Calculated band gap, mean nearest-neighbour distance and density of 14 crystals that contain aluminium are given below. Method: r2SCAN. Program: VASP 6.6.1. Mean atomic masses are taken from the formulas, not from the calculations. Calculations of this kind do not determine which crystals can be made. Some of those listed exist only on paper.

| crystal | structure | band gap (eV) | mean atomic mass (u) | mean nearest-neighbour distance (Å) | density (g/cm³) |
|---|---|---|---|---|---|
| Hf2AlPt | Pmmm | 0.0 | 144.8 | 2.88 | 13.326 |
| Ta6AlSnC4 | P-6m2 | 0.0 | 106.6 | 2.32 | 12.967 |
| Nb6AlPb | Pm-3 | 0.0 | 99.0 | 2.63 | 8.997 |
| Al2Ir | I4_1/amd | 0.0 | 82.1 | 2.58 | 8.776 |
| HfNbAlC | P3m1 | 0.0 | 77.6 | 2.39 | 8.349 |
| Al2NiCu4Ag | Pm | 0.0 | 59.3 | 2.54 | 7.791 |
| AlGa3Sb2N2 | Cm | 0.0 | 63.5 | 2.12 | 5.638 |
| AlGa2N3 | Cmc2_1 | 3.2 | 34.7 | 1.91 | 5.207 |
| Al3GaIn2As3N3 | Cm | 0.0 | 53.9 | 2.08 | 4.978 |
| Al5GaN6 | P4/mmm | 3.4 | 24.1 | 2.01 | 4.741 |
| AlGaIn2As2P2 | Cmm2 | 1.1 | 67.3 | 2.45 | 4.624 |
| Al3InO6 | C2/m | 4.1 | 29.2 | 1.83 | 4.516 |
| Sc3AlN4 | P4/mmm | 0.5 | 27.2 | 2.12 | 4.191 |
| Al5InP4N2 | Pm | 0.9 | 33.5 | 2.11 | 3.173 |

The table shows a tendency toward a larger mean nearest-neighbour distance in crystals with a higher mean atomic mass. Against the tendency: mean atomic mass 106.6 u for Ta6AlSnC4 and 59.3 u for Al2NiCu4Ag, mean nearest-neighbour distance 2.32 Å and 2.54 Å. The mean nearest-neighbour distance of Ta6AlSnC4 is thus smaller despite its higher mean atomic mass. Mean nearest-neighbour distance: maximum 2.88 Å (Hf2AlPt), minimum 1.83 Å (Al3InO6).